Distance to the site's neighbours and change in volume per atom of point defects in crystals that contain copper

For 11 point defects in crystals that contain copper, the distance to the site's neighbours and change in volume per atom were calculated with N12. The calculations were run in VASP, and the results are collected in the table.

```
crystal     crystal structure                      defect  mean distance to neighbours (Å)  change in volume (%)
CuBC4N4                 P-43m  Cd-doped, cell of 40 atoms                             2.16                 3.781
Cu2ZnSnSe4              I-42m  In-doped, cell of 40 atoms                             2.60                 3.006
Cu                        fcc  As-doped, cell of 27 atoms                             2.57                 1.136
Ga2CuAsSe2              I-4m2  Sn-doped, cell of 54 atoms                             2.53                 1.051
Cu2HgSnSe4              I-42m  Bi-doped, cell of 40 atoms                             2.76                 1.011
AlCu2BS4                  I-4  Zn-doped, cell of 32 atoms                             2.29                 0.458
TiAlCu2               Heusler  Nb-doped, cell of 32 atoms                             2.62                 0.188
CuInS2                  P-4m2   P-doped, cell of 32 atoms                             2.34                 0.119
Cu2GeSe2S              Cmc2_1   P-doped, cell of 36 atoms                             2.26                -0.257
Cu3Au              Cu3Au type  Pd-doped, cell of 32 atoms                             2.62                -0.787
Cu2HgGeS4               I-42m  Au-doped, cell of 32 atoms                             2.47                -0.985
```

No clear relation between distance to the site's neighbours and change in volume per atom is seen in this table.